The table gives ionisation energy and band gap for 9 films that contain phosphorus, calculated with PBEsol in CP2K 2026.2. Relaxation of the structures was done earlier, with r2SCAN.

```json
[
  {"crystal": "Sr3P4(010)", "crystal structure": "Fdd2", "film": "4.3 Å", "ionisation energy (eV)": 3.299, "band gap (eV)": 1.320},
  {"crystal": "CaZn2P2(11-20)", "crystal structure": "P-3m1", "film": "8.0 Å", "ionisation energy (eV)": 4.258, "band gap (eV)": 1.284},
  {"crystal": "Ga2In3As3P2(11-20)", "crystal structure": "R3m", "film": "8.3 Å", "ionisation energy (eV)": 4.994, "band gap (eV)": 1.144},
  {"crystal": "Ga5As3P2(100)", "crystal structure": "Imm2", "film": "7.9 Å", "ionisation energy (eV)": 4.996, "band gap (eV)": 1.052},
  {"crystal": "HgP4(010)", "crystal structure": "P2_1/c", "film": "10.4 Å", "ionisation energy (eV)": 5.044, "band gap (eV)": 0.429},
  {"crystal": "Ga3As2P(100)", "crystal structure": "I-4m2", "film": "8.0 Å", "ionisation energy (eV)": 5.065, "band gap (eV)": 0.964},
  {"crystal": "AlGa2In2P5(010)", "crystal structure": "Cm", "film": "7.9 Å", "ionisation energy (eV)": 5.398, "band gap (eV)": 1.279},
  {"crystal": "AlGa2InP4(010)", "crystal structure": "Cm", "film": "5.9 Å", "ionisation energy (eV)": 5.807, "band gap (eV)": 1.163},
  {"crystal": "BiPO4(001)", "crystal structure": "Cmcm", "film": "3.6 Å", "ionisation energy (eV)": 7.006, "band gap (eV)": 3.114}
]
```

In these data, ionisation energy does not follow band gap in any clear way. At the ends of the ionisation energy range stand Sr3P4(010), with 3.299 eV, and BiPO4(001), with 7.006 eV.